## Manganese-doped crystals: distance to the site's neighbours, maximum atomic spin moment and maximum gap near the Fermi level

Below are PBEsol results for 13 manganese-doped crystals. The calculations were run in the unnamed plane-wave code and give the distance to the site's neighbours, maximum atomic spin moment and maximum gap near the Fermi level of each crystal.

| crystal | crystal structure | defect | mean distance to neighbours (Å) | max. spin moment of an atom (μB) | max. gap near the Fermi level (eV) |
|---|---|---|---|---|---|
| PbTe | rock salt | Mn-doped, cell of 32 atoms | 2.9725 | 4.41 | 0.58 |
| ZnTe | zinc blende | Mn-doped, cell of 32 atoms | 2.6609 | 4.22 | 1.12 |
| ZnCdSeS | Pmm2 | Mn-doped, +0.75% biaxial strain in the (100) plane, cell of 32 atoms | 2.4410 | 3.99 | 0.69 |
| ZnS | P6_3mc | Mn-doped, cell of 36 atoms | 2.3537 | 4.09 | 1.49 |
| CuSbS2 | Pnma | Mn-doped, cell of 32 atoms | 2.3200 | 3.52 | 0.22 |
| NiO | R-3m | Mn-doped, cell of 28 atoms | 2.0932 | 3.84 | 0.41 |
| ZrO2 | P2_1/c | Mn-doped, cell of 24 atoms | 2.0889 | 2.50 | 1.76 |
| CrF2 | P2_1/c | Mn-doped, −1.2% biaxial strain in the (100) plane, cell of 36 atoms | 2.0364 | 4.07 | 0.69 |
| MgZn3O4 | Cm | Mn-doped, cell of 48 atoms | 2.0175 | 3.79 | 0.65 |
| SiC | zinc blende | Mn-doped, cell of 32 atoms | 1.9316 | 2.30 | 1.04 |
| ThTi2O6 | C2/c | Mn-doped, cell of 36 atoms | 1.8927 | 2.33 | 2.05 |
| Ta2O5 | C2/c | Mn-doped, cell of 28 atoms | 1.8859 | 1.54 | 0.70 |
| PbTiO3 | P4mm | Mn-doped, cell of 40 atoms | 1.8818 | 2.33 | 1.30 |

The distance to the site's neighbours of Mn-doped PbTe is the largest in this set, at 2.9725 Å. At the other end, Mn-doped PbTiO3 has a distance to the site's neighbours of 1.8818 Å. In this table, maximum atomic spin moment and distance to the site's neighbours mostly rise together. A few crystals may depart from this.

The trend does not hold for Mn-doped CrF2 and Mn-doped CuSbS2. Mn-doped CrF2 has a larger maximum atomic spin moment than Mn-doped CuSbS2 (4.07 μB and 3.52 μB). Its distance to the site's neighbours of 2.0364 Å is still smaller than the 2.3200 Å of Mn-doped CuSbS2. The tendency also fails for Mn-doped MgZn3O4 compared with Mn-doped ZrO2. The maximum atomic spin moment is 3.79 μB for Mn-doped MgZn3O4 and 2.50 μB for Mn-doped ZrO2, so Mn-doped MgZn3O4 has the larger maximum atomic spin moment. The distance to the site's neighbours is 2.0175 Å for Mn-doped MgZn3O4 and 2.0889 Å for Mn-doped ZrO2, so that of Mn-doped MgZn3O4 is smaller.